# Films with (100) faces and their calculated mean nearest-neighbour distance and surface energy

The table below lists the mean nearest-neighbour distance and surface energy of 12 films with (100) faces, calculated with PET-MAD-S 1.6 in UPET.

```
crystal,crystal structure,film,mean nearest-neighbour distance (Å),surface energy (J/m²)
YNi2B2C(100),I4/mmm,5.3 Å,1.83,2.307
Zn2CdSeS2(100),I-4m2,7.9 Å,2.35,0.452
Al4CuRh(100),I422,11.9 Å,2.49,1.667
NbNi3(100),Pmmn,6.3 Å,2.49,2.446
CdHgS2(100),Pna2_1,14.3 Å,2.50,0.312
LaTiSi2(100),Pmn2_1,3.7 Å,2.56,1.215
TaReSi4(100),C2/m,11.9 Å,2.56,1.716
IrRu(100),C2/m,13.2 Å,2.63,2.482
Ba2ZrS4(100),I4/mmm,4.9 Å,2.65,0.439
Ag3Pd(100),Pnnm,7.5 Å,2.80,1.104
Hf4CdPt(100),C2/m,5.8 Å,2.84,2.826
LaSbTe(100),P4/nmm,8.7 Å,3.08,0.728
```

The highest surface energy in the table belongs to Hf4CdPt(100) (2.826 J/m²), and the lowest to CdHgS2(100) (0.312 J/m²). I see no clear relation between the mean nearest-neighbour distance and the surface energy in this table.